The table below lists the maximum shift of a host atom and outward shift of the neighbours of 11 point defects in crystals that contain germanium, all calculated with PBEsol in GPAW.

```
crystal    crystal structure                                                defect  max. shift of a host atom (Å)  mean outward shift of neighbours (Å)
Si3Ge                   P3m1            Si vacancy (site 4 of 9), cell of 47 atoms                          1.989                                −0.570
Si7Ge                     Pm            Si vacancy (site 4 of 7), cell of 31 atoms                          1.176                                −0.475
Si5Ge3                    Cm            Ge vacancy (site 2 of 3), cell of 31 atoms                          0.401                                −0.324
Si2Ge                   P3m1  Si vacancy (next to 1 Ge and 3 Si), cell of 23 atoms                          0.571                                −0.203
HfGe2                   Cmcm                          Hf vacancy, cell of 29 atoms                          0.198                                −0.105
Ge3N4                   P31c             N vacancy (site 2 of 4), cell of 27 atoms                          0.105                                −0.100
Si2GeN4               P2_1/m                   Si-on-Ge antisite, cell of 28 atoms                          0.084                                −0.078
SiGeO4                P2_1/c                   Si-on-Ge antisite, cell of 36 atoms                          0.084                                −0.071
SiGe3                   P3m1     Si-on-Ge antisite (site 3 of 9), cell of 36 atoms                          0.044                                −0.041
SiGe                    P3m1     Ge-on-Si antisite (site 3 of 4), cell of 32 atoms                          0.042                                 0.034
MnGeP2Se6                  –             Se-on-P antisite, sheet, cell of 30 atoms                          0.423                                 0.209
```

Crystals with a larger maximum shift of a host atom tend, on the whole, to have a smaller outward shift of the neighbours. Compare the Se-on-P antisite in MnGeP2Se6 with the Si-on-Ge antisite in Si2GeN4: the Se-on-P antisite in MnGeP2Se6 has the larger maximum shift of a host atom, 0.423 Å as against 0.084 Å, and yet its outward shift of the neighbours (0.209 Å) is larger than that of the Si-on-Ge antisite in Si2GeN4 (−0.078 Å). At one end of the range of maximum shifts of a host atom stands the Si vacancy in Si3Ge, with 1.989 Å. At the other end is the Ge-on-Si antisite in SiGe, with 0.042 Å.